The maximum atomic spin moment and density of crystals of three elements

What follows is a table of 14 crystals of three elements with their maximum atomic spin moment and density, each value calculated with PBE in VASP 6.6.1.

| crystal | structure | max. spin moment of an atom (μB) | density (g/cm³) |
|---|---|---|---|
| Fe2Co3Pt3 | P-4m2 | 3.0 | 13.8 |
| MnZnO2 | I4_1/amd | 4.4 | 5.9 |
| CoNiRu | P3m1 | 1.5 | 10.0 |
| Co3Bi2Te2 | C2/m | 0.6 | 8.8 |
| NaCrO2 | R-3m | 2.8 | 4.2 |
| MnAl3Ni4 | Im-3m | 3.3 | 6.3 |
| TiNbS4 | P-4m2 | 0.6 | 4.0 |
| Ti6PdPt | P4/mmm | 0.7 | 7.6 |
| Mn2CoPd | P4/mmm | 3.5 | 8.5 |
| ZnCo3F8 | P2/m | 2.7 | 4.5 |
| EuAl3Ga | I4mm | 6.5 | 4.9 |
| Mn3Co3Pt2 | P-4m2 | 3.3 | 11.7 |
| AlCoNi | Cm | 0.7 | 6.9 |
| V3Hg8Pd | P4/mmm | 2.7 | 12.7 |

The density ranges from 4.0 g/cm³ for TiNbS4 up to 13.8 g/cm³ for Fe2Co3Pt3. In this set of crystals, knowing the maximum atomic spin moment tells you little about the density. The 3 crystals that contain platinum have a mean density of 11.0 g/cm³, while the others average 7.0 g/cm³.

Keep in mind that PBE tends to give slightly larger volumes than measured, so the densities are slightly too low.